**Data on crystals of space group Pm: formation energy, bulk modulus, mean nearest-neighbour distance and Young's modulus**

Calculations with MACE-MPA-0 in MACE 0.3.16 provided the formation energy, bulk modulus, mean nearest-neighbour distance and Young's modulus for the 9 crystals of space group Pm in the following table.

| crystal | formation energy (eV/atom) | bulk modulus (GPa) | mean nearest-neighbour distance (Å) | Young's modulus (GPa) |
|---|---|---|---|---|
| SiGe2SnO8 | −1.9769 | 212 | 1.88 | 318.39 |
| HfTa3Si4 | −0.5345 | 185 | 2.51 | 246.20 |
| Al2InBSb2AsP | −0.0062 | 64 | 2.37 | 64.36 |
| Nb3Ni4WSi4 | −0.6412 | 216 | 2.41 | 259.80 |
| Ca4Zr3HfS12 | −1.7376 | 52 | 2.59 | 64.76 |
| Nb3PtSi4 | −0.4378 | 171 | 2.48 | 104.45 |
| MgIn2SnN4 | −0.1557 | 123 | 2.10 | 145.55 |
| Ga10SbAsP8 | −0.3729 | 74 | 2.40 | 97.96 |
| Ba2SrCa3Hg4 | −0.4337 | 23 | 3.31 | 25.55 |

The Young's modulus ranges from 25.55 GPa for Ba2SrCa3Hg4 to 318.39 GPa for SiGe2SnO8. There is a tendency for the Young's modulus to be higher where the bulk modulus is higher. For Al2InBSb2AsP and Ca4Zr3HfS12, the tendency is reversed. Although Al2InBSb2AsP has the higher bulk modulus (64 GPa against 52 GPa), its Young's modulus of 64.36 GPa is lower than that of Ca4Zr3HfS12, 64.76 GPa. Averaged over the 4 crystals that contain silicon, the Young's modulus is 232.21 GPa, compared with 79.64 GPa for the rest.